### Films with (100) faces: surface energy, mean nearest-neighbour distance and work function

The table below lists surface energy, mean nearest-neighbour distance and work function for 6 films with (100) faces. All values were calculated with PBEsol in VASP.

```
crystal       crystal structure    film  surface energy (J/m²)  mean nearest-neighbour distance (Å)  work function (eV)
InCo2Sb(100)               C2/m  18.1 Å                  1.417                                2.510                 4.4
PdPtAs4(100)                P-1   4.2 Å                  0.832                                2.523                 4.7
HfTiAg(100)                I4mm   7.7 Å                  2.081                                2.793                 3.6
Sb2Te3(100)                Immm   8.6 Å                  0.291                                2.915                 4.4
Ti2Mo3(100)                C2/m   6.3 Å                  2.551                                2.559                 3.4
CeAuSb2(100)             P4/nmm   4.4 Å                  0.941                                2.828                 4.1
```

For surface energy, Ti2Mo3(100) is at the top with 2.551 J/m². Sb2Te3(100) is at the bottom with 0.291 J/m². Crystals with a larger work function mostly have a lower surface energy. It is a tendency, not a strict rule. InCo2Sb(100) and CeAuSb2(100) go against this. InCo2Sb(100) has the larger work function, 4.4 eV against 4.1 eV. Yet its surface energy is higher, 1.417 J/m² against 0.941 J/m². For the 3 crystals that contain antimony, I get a mean surface energy of 0.883 J/m². The remaining ones give 1.821 J/m².